We calculated the volume per atom, density and elastic constant C13 of 12 crystals of space group P6_3/mmc that contain tin with PET-OMat-S, using UPET 0.3.1. The results are given in the table.

```
crystal  volume per atom (Å³)  density (g/cm³)  C13 (GPa)
Pt2Sn3                 22.351             11.1      79.30
Ni2Sn                  13.988              9.3      72.40
Nb2SnC                 16.084              8.2     118.81
Cr3Sn                  14.165              8.1      93.02
Mg2PtSn                19.906              7.6      29.41
La2Sn                  32.085              6.8      22.85
Ti2SnB                 16.163              5.8      53.82
Ti2SnP                 18.128              5.6      85.27
Ti2AlSn                18.686              5.4      78.02
Na2SnPb                31.066              5.0       9.45
Mg3Sn                  22.671              3.5      27.63
Na2LiSn                27.325              2.6      10.85
```

- The highest elastic constant C13 in the table is that of Nb2SnC, 118.81 GPa. The lowest is that of Na2SnPb, 9.45 GPa.
- Crystals with a larger volume per atom mostly have a lower elastic constant C13.
- Pt2Sn3 and Ti2SnB go against this tendency. The volume per atom of Pt2Sn3 is larger (22.351 Å³ against 16.163 Å³), yet its elastic constant C13 is higher (79.30 GPa against 53.82 GPa).
- A second deviation occurs for Ti2SnP and Ni2Sn. Although the volume per atom of Ti2SnP is larger (18.128 Å³ against 13.988 Å³), its elastic constant C13 is higher (85.27 GPa against 72.40 GPa).
- Pt2Sn3 and Mg3Sn have nearly the same volume per atom, 22.351 Å³ and 22.671 Å³. Their elastic constants C13 differ clearly, 79.30 GPa against 27.63 GPa.